Films that contain chlorine and their ionisation energy and electron affinity

Calculations with Quantum ESPRESSO 7.5 at the LDA level furnish the ionisation energy and electron affinity of the 9 films that contain chlorine collected in the following table. Before these calculations, the structures were relaxed using PBEsol.

```
crystal        crystal structure                     film  ionisation energy (eV)  electron affinity (eV)
CsCl(110)              rock salt                    7.3 Å                   5.577                    1.73
Cd2PCl(11-20)                R3m                    8.6 Å                   5.585                    4.67
CuCl(110)            zinc blende                   11.2 Å                   5.703                    4.23
AgCl(001)                      –  11 Å, Ag at the surface                   5.720                    4.90
Ba2Cl3F(001)                   –    9 Å, F at the surface                   6.367                    1.55
Li5BrCl4(010)               Immm                   10.3 Å                   6.407                    1.59
Ba2ICl3(001)                   –    9 Å, I at the surface                   6.638                    2.51
Ba2BrCl3(001)                  –   9 Å, Br at the surface                   7.045                    2.12
BaCl2(001)                     –   9 Å, Cl at the surface                   7.056                    1.92
```

The ionisation energy does not appear to follow the electron affinity in any consistent way here. The extremes of electron affinity are found in AgCl(001) (4.90 eV) and Ba2Cl3F(001) (1.55 eV). The 4 crystals that contain barium have a mean electron affinity of 2.02 eV, the remainder one of 3.42 eV.